The unnamed code was used to calculate the volume per atom, formation energy and minimum direct gap of 13 crystals of four elements with PBEsol, and the results were entered in the table.

```
crystal      structure  volume per atom (Å³)  formation energy (eV/atom)  minimum direct gap (eV)
Ba2SrTi3O9      P4/mmm                 12.27                       -3.23                      2.0
AlGa2AsP2       C222_1                 21.01                       -0.42                      1.4
In4I2BrCl           Cm                 32.07                       -0.67                      0.9
ZrHfSi2O8         C222                 11.32                       -2.96                      3.7
Na8Ti3SnO12         C2                 11.24                       -2.28                      3.0
Mg2ZrTiO6       P4/mcc                 11.34                       -2.78                      2.5
ScGa2InO6           R3                 10.88                       -2.24                      2.9
NaMgAlS3          C2/c                 20.48                       -1.08                      2.0
K4ZrCO6           Imm2                 17.53                       -2.04                      3.5
RbKAl2Br8         Cmmm                 31.72                       -1.37                      2.2
ScAlBi2O6           R3                 12.98                       -2.14                      1.8
ZrHf2GeO8         Pmm2                 10.80                       -2.93                      1.1
CaSbCN             R3m                 22.56                       -0.04                      0.7
```

A higher formation energy mostly went together with a larger volume per atom. The tendency did not hold for ScGa2InO6 and Ba2SrTi3O9. With a higher formation energy (-2.24 eV/atom against -3.23 eV/atom), ScGa2InO6 nevertheless had the smaller volume per atom of the two (10.88 Å³ against 12.27 Å³).

No crystal in the table exceeded CaSbCN in formation energy, which came to -0.04 eV/atom, and none fell below Ba2SrTi3O9, at -3.23 eV/atom. Taken separately, the 8 crystals that contain oxygen averaged -2.58 eV/atom in formation energy, while the others averaged -0.72 eV/atom.